### A comparison of outward shift of the neighbours, defect formation energy and maximum shift of a host atom among point defects in crystals that contain selenium

For each of 8 point defects in crystals that contain selenium, we calculated the outward shift of the neighbours, defect formation energy and maximum shift of a host atom with PBE+D3(BJ), using VASP.

| crystal | crystal structure | defect | mean outward shift of neighbours (Å) | defect formation energy (eV) | max. shift of a host atom (Å) |
|---|---|---|---|---|---|
| WMo3Se2S6 | P3m1 | Mo vacancy (site 2 of 3), cell of 35 atoms | -0.009 | 5.7 | 0.2 |
| Ta2WMoSe8 | Pmm2 | Se vacancy (next to 2 Mo and 1 Ta), cell of 23 atoms | -0.111 | 3.0 | 0.1 |
| NbMoSe2S2 | P3m1 | Se vacancy (next to 3 Nb), cell of 23 atoms | 0.128 | 2.3 | 0.3 |
| PtSe2 | CdI2 type | Pt vacancy, +1.5% biaxial strain in the (0001) plane, cell of 26 atoms | 0.123 | 2.2 | 0.3 |
| Pt3TeSe5 | P3m1 | Se vacancy (site 1 of 5), cell of 35 atoms | 0.006 | 2.0 | 0.1 |
| Zr2SeS3 | P3m1 | Se-on-S antisite (site 2 of 3), cell of 24 atoms | 0.084 | 0.4 | 0.2 |
| ZrSnSe2S2 | Pm | S-on-Se antisite (next to 2 Sn and 1 Zr), cell of 24 atoms | -0.040 | -0.3 | 0.1 |
| V2Te3Se | P3m1 | Se-on-Te antisite (site 2 of 3), cell of 24 atoms | -0.060 | -0.6 | 0.1 |

Sorting the table by outward shift of the neighbours shows the maximum shift of a host atom mostly increasing along with it. The trend has exceptions. The Se vacancy in Pt3TeSe5 has a larger outward shift of the neighbours than the Mo vacancy in WMo3Se2S6 (0.006 Å against -0.009 Å), yet its maximum shift of a host atom, 0.1 Å, is smaller than that of the Mo vacancy in WMo3Se2S6, 0.2 Å. The outward shift of the neighbours ranges from -0.111 Å for the Se vacancy in Ta2WMoSe8 to 0.128 Å for the Se vacancy in NbMoSe2S2. All defects considered here are neutral. Their energies refer to exchanging atoms with the pure elements.